The following table holds calculated formation energy and mean nearest-neighbour distance for 12 crystals that contain rhodium. The calculations used PET-OMat-S and were run in UPET 0.3.1. Unlike the other columns, the mean atomic mass is taken from the formula, not from the calculations.

```
crystal         structure  formation energy (eV/atom)  mean nearest-neighbour distance (Å)  mean atomic mass (u)
TiAl3CoNiRh2         Amm2                       -0.78                               2.5565                 56.53
Al3CuPtRh            P4mm                       -0.75                               2.6120                 73.75
LaRh2         cubic Laves                       -0.68                               2.8782                114.91
TaRh3          Cu3Au type                       -0.61                               2.7525                122.42
LaSmCu2Rh2           Imm2                       -0.49                               2.7198                103.70
NiRh2S4            spinel                       -0.48                               2.2479                 56.11
RhSb3                Im-3                       -0.38                               2.6423                117.05
RhW                  Pmma                       -0.18                               2.7197                143.38
MnRh               P4/mmm                       -0.08                               2.6006                 78.92
Rh3Ir                Pmm2                        0.03                               2.7054                125.24
CoRh                   Pm                        0.07                               2.5340                 80.92
Cs4AuRhC4           P-3m1                        0.11                               2.2632                 87.96
```

The mean nearest-neighbour distance ranges from 2.2479 Å for NiRh2S4 to 2.8782 Å for LaRh2. On the whole, a larger mean nearest-neighbour distance goes with a higher mean atomic mass. Al3CuPtRh and Cs4AuRhC4 depart from this pattern. The mean nearest-neighbour distance is larger for Al3CuPtRh (2.6120 Å) than for Cs4AuRhC4 (2.2632 Å), yet the mean atomic mass of Al3CuPtRh, at 73.75 u, is lower than the 87.96 u found for Cs4AuRhC4. The tendency also fails for LaRh2 and RhW. Of the two, LaRh2 has the larger mean nearest-neighbour distance, at 2.8782 Å against 2.7197 Å, while its mean atomic mass (114.91 u) is lower than that of RhW (143.38 u).